Calculated values of elastic constant C33, formation energy and mean nearest-neighbour distance for 15 crystals of space group I4/mmm follow. All runs used PET-OMat-S in UPET 0.3.1.

\begin{tabular}{lrrr}
\hline
crystal & C33 (GPa) & formation energy (eV/atom) & mean nearest-neighbour distance (Å) \\
\hline
Hf4Sb4C & 114.83 & 0.10 & 2.655 \\
Al4In & 81.89 & 0.09 & 2.876 \\
WMo8 & 443.45 & 0.00 & 2.738 \\
Fe4Co3Ni & 175.44 & -0.02 & 2.454 \\
Ni2PdPt & 239.71 & -0.04 & 2.631 \\
Nb7Ru & 279.87 & -0.11 & 2.828 \\
VCo2Si2 & 315.91 & -0.35 & 2.321 \\
Al2CoNi5 & 246.59 & -0.38 & 2.510 \\
NbSi2 & 339.34 & -0.42 & 2.683 \\
YGa2Pt2 & 192.18 & -0.87 & 2.635 \\
Hf2Nb2VN5 & 535.64 & -1.28 & 2.152 \\
Ti2NbCN2 & 541.36 & -1.30 & 2.131 \\
YSc2AlN4 & 399.19 & -1.58 & 2.157 \\
ZrHf2TiN4 & 512.17 & -1.78 & 2.226 \\
Zr2HfN3 & 461.33 & -1.82 & 2.254 \\
\hline
\end{tabular}

Where the elastic constant C33 is higher, the formation energy is mostly lower. WMo8 runs against this: its elastic constant C33 is higher than that of YGa2Pt2 (443.45 GPa against 192.18 GPa), but its formation energy is higher (0.00 eV/atom against −0.87 eV/atom).